### Density of states near the Fermi level, degree of spin polarisation near the Fermi level and maximum atomic spin moment of crystals that contain iron

Values of density of states near the Fermi level, degree of spin polarisation near the Fermi level and maximum atomic spin moment for 7 crystals that contain iron are given below. They were calculated with VASP 6.6.1 at the revTPSS level. The geometries used here come from a prior r2SCAN relaxation.

| crystal | structure | DOS within 0.2 eV of the Fermi level (states/eV per atom) | degree of spin polarisation (%) | max. spin moment of an atom (μB) |
|---|---|---|---|---|
| Fe3Co2Pt | P-3m1 | 1.1 | 72.48 | 2.91 |
| Fe2CoNi3Pt2 | Pmmm | 0.6 | 39.08 | 3.03 |
| Fe3Co3Pt2 | P-4m2 | 0.9 | 61.26 | 2.89 |
| Fe2NiPt | Pmmm | 0.6 | 50.57 | 2.83 |
| MnFe2NiPt2 | P4/mmm | 0.8 | 54.74 | 3.71 |
| MnFeCo2Ni4 | Pmm2 | 0.8 | 38.92 | 3.28 |
| MnFe2CoPt2 | P4/mmm | 0.5 | 39.58 | 3.82 |

The density of states near the Fermi level ranges from 0.5 states/eV per atom for MnFe2CoPt2 to 1.1 states/eV per atom for Fe3Co2Pt. A higher density of states near the Fermi level tends to go with a higher degree of spin polarisation near the Fermi level. This is a tendency, not a strict rule. The tendency does not hold for MnFeCo2Ni4 and Fe2NiPt. Here MnFeCo2Ni4 has the higher density of states near the Fermi level, 0.8 states/eV per atom against 0.6 states/eV per atom, but a lower degree of spin polarisation near the Fermi level, 38.92 % against 50.57 %.